Density of states near the Fermi level and density of crystals that contain niobium

The table below lists the density of states near the Fermi level and density of 6 crystals that contain niobium, as calculated with RPBE in VASP.

```
crystal    structure  DOS within 0.2 eV of the Fermi level (states/eV per atom)  density (g/cm³)
NbO2          rutile                                                        0.5             5.54
TaNbN2          Pmm2                                                        0.1            11.20
Nb3Mo2CN4       Amm2                                                        0.2             8.27
NbGe2Sb          R3m                                                        0.7             6.90
TaNbC           P3m1                                                        0.3            11.04
NbO2        P4_2/mnm                                                        0.5             5.68
```

At the extremes of the table are TaNbN2, whose density of 11.20 g/cm³ is the highest density listed, and NbO2 (rutile), whose density of 5.54 g/cm³ is the lowest density. The density of states near the Fermi level and the density move in opposite directions in most cases, though not in every pair of crystals. NbGe2Sb departs from this trend. Its density of states near the Fermi level is higher than that of NbO2 (rutile) (0.7 states/eV per atom against 0.5 states/eV per atom), yet its density is higher (6.90 g/cm³ against 5.54 g/cm³).